### Lattice parameter a, elastic constant C11, elastic constant C12 and Young's modulus in crystals of space group I4mm

The table below lists 12 crystals of space group I4mm. For each crystal it gives the lattice parameter a, elastic constant C11, elastic constant C12 and Young's modulus. All values were calculated with PBEsol in Quantum ESPRESSO.

```json
[
  {"crystal": "HfTaNbC3", "a (Å)": 3.18, "C11 (GPa)": 575.3, "C12 (GPa)": 225, "Young's modulus (GPa)": 525.8},
  {"crystal": "HfTiN2O", "a (Å)": 3.87, "C11 (GPa)": 209.3, "C12 (GPa)": 157, "Young's modulus (GPa)": 120.3},
  {"crystal": "NbVMo", "a (Å)": 3.11, "C11 (GPa)": 347.4, "C12 (GPa)": 150, "Young's modulus (GPa)": 130.3},
  {"crystal": "Hf2NbC2N", "a (Å)": 3.19, "C11 (GPa)": 549.6, "C12 (GPa)": 211, "Young's modulus (GPa)": 482.6},
  {"crystal": "HfGeN2O", "a (Å)": 3.81, "C11 (GPa)": 169.6, "C12 (GPa)": 161, "Young's modulus (GPa)": 95.4},
  {"crystal": "WSiGe", "a (Å)": 3.25, "C11 (GPa)": 387.1, "C12 (GPa)": 136, "Young's modulus (GPa)": 398.9},
  {"crystal": "Ti2NbCN2", "a (Å)": 3.04, "C11 (GPa)": 572.9, "C12 (GPa)": 228, "Young's modulus (GPa)": 491.2},
  {"crystal": "ScAlGaN3", "a (Å)": 3.04, "C11 (GPa)": 447.6, "C12 (GPa)": 51, "Young's modulus (GPa)": 381.1},
  {"crystal": "LaAlPbO4", "a (Å)": 3.77, "C11 (GPa)": 250.3, "C12 (GPa)": 103, "Young's modulus (GPa)": 160.8},
  {"crystal": "TiTaNbC3", "a (Å)": 3.11, "C11 (GPa)": 600.5, "C12 (GPa)": 219, "Young's modulus (GPa)": 535.6},
  {"crystal": "BaSrTiO4", "a (Å)": 3.93, "C11 (GPa)": 235.4, "C12 (GPa)": 75, "Young's modulus (GPa)": 163.2},
  {"crystal": "BaLaAlO4", "a (Å)": 3.84, "C11 (GPa)": 234.2, "C12 (GPa)": 102, "Young's modulus (GPa)": 183.9}
]
```

Let us start with the elastic constant C11. TiTaNbC3 has the highest elastic constant C11 in the table, at 600.5 GPa. HfGeN2O has the lowest, at 169.6 GPa. There is a tendency in the table. Crystals with a higher Young's modulus generally show a higher elastic constant C11. It holds for most crystals, but not necessarily for all. Here is one exception. The Young's modulus of BaLaAlO4 is 183.9 GPa, and that of NbVMo is 130.3 GPa. So BaLaAlO4 has the higher Young's modulus. But the elastic constant C11 of BaLaAlO4 is lower: 234.2 GPa, compared with 347.4 GPa for NbVMo.

Not every crystal here has been made. Some exist only on paper, and calculations of this kind cannot tell us which ones can be.